Crystals that contain indium: maximum zone-centre phonon frequency without LO shift, minimum optical phonon frequency, mean nearest-neighbour distance and density

The following table contains calculated maximum zone-centre phonon frequency without LO shift, minimum optical phonon frequency, mean nearest-neighbour distance and density for 11 crystals that contain indium. The calculations used SevenNet-0 as implemented in SevenNet.

```
crystal            structure  max. phonon at Γ, no LO shift (cm⁻¹)  min. optical phonon at Γ (cm⁻¹)  mean nearest-neighbour distance (Å)  density (g/cm³)
Ca2InAgO4             P4/mmm                                   787                           -162.4                                 2.18             4.33
Zn2Al3InO8                Cm                                   674                             94.2                                 1.93             4.98
ScInO3      cubic perovskite                                   588                           -229.8                                 2.21             5.08
LaInCu2O4               C2/m                                   648                             75.2                                 1.95             5.66
VIn2CS                 P-6m2                                   489                           -146.1                                 2.42             5.67
La3ScIn4                I4mm                                   111                             41.8                                 3.19             6.56
GaInSn2O6                 R3                                   603                             78.2                                 2.09             6.58
InAgO2                  R-3m                                   545                             71.0                                 2.14             6.85
In3Ag5O4                  Pm                                   486                             15.8                                 2.14             7.29
LaInPb                I4_1md                                   142                            -42.5                                 3.05             7.94
In4Pt                  Im-3m                                   173                            -29.4                                 2.75             8.44
```

The highest and lowest values of the density are those of In4Pt (8.44 g/cm³) and Ca2InAgO4 (4.33 g/cm³). Where the maximum zone-centre phonon frequency without LO shift is higher, the density is mostly lower.

In3Ag5O4 and La3ScIn4 are one exception. In3Ag5O4 has the higher maximum zone-centre phonon frequency without LO shift of the two, 486 cm⁻¹ compared with 111 cm⁻¹, while its density, 7.29 g/cm³, is higher than that of La3ScIn4, 6.56 g/cm³. The 7 crystals that contain oxygen have a mean density of 5.82 g/cm³, the others a mean of 7.15 g/cm³.

Where a phonon frequency in the table is negative, the frequency is imaginary. This signifies that the structure is not stable in the form shown. Such results leave open whether every crystal listed can be synthesized. Several are hypothetical structures.